### Computed maximum atomic spin moment, mean nearest-neighbour distance, density of states near the Fermi level and density for a set of crystals of space group P4/mmm that contain oxygen

The maximum atomic spin moment, mean nearest-neighbour distance, density of states near the Fermi level and density given below for 10 crystals of space group P4/mmm that contain oxygen were obtained from PBEsol calculations performed with SIESTA 5.4.2.

| crystal | max. spin moment of an atom (μB) | mean nearest-neighbour distance (Å) | DOS within 0.2 eV of the Fermi level (states/eV per atom) | density (g/cm³) |
|---|---|---|---|---|
| Ba2NbFeO6 | 3.44 | 2.141 | 0.243 | 6.54 |
| Sr2MnFeO6 | 2.89 | 2.051 | 0.278 | 5.81 |
| Ca2NbFeO6 | 2.47 | 2.050 | 0.293 | 4.62 |
| NbFeSn2O6 | 2.96 | 2.095 | 0.311 | 6.52 |
| Ba2CoHgO4 | 1.68 | 2.152 | 0.379 | 7.28 |
| Sr2ZrRuO6 | 0.95 | 2.154 | 0.386 | 5.89 |
| SrFeO2 | 2.78 | 2.098 | 0.455 | 5.63 |
| Sr2MnAlO6 | 2.09 | 2.025 | 0.561 | 5.43 |
| CaCoO2 | 1.67 | 2.027 | 0.743 | 4.85 |
| BaCo2Bi2O | 1.22 | 2.484 | 1.041 | 8.88 |

Across the table, the density of states near the Fermi level is highest for BaCo2Bi2O (1.041 states/eV per atom) and lowest for Ba2NbFeO6 (0.243 states/eV per atom). As a rule, though not in every case, the maximum atomic spin moment is smaller for crystals whose density of states near the Fermi level is higher. SrFeO2 and Ba2CoHgO4 depart from this trend: SrFeO2 has the higher density of states near the Fermi level (0.455 states/eV per atom against 0.379 states/eV per atom), yet its maximum atomic spin moment is larger (2.78 μB against 1.68 μB).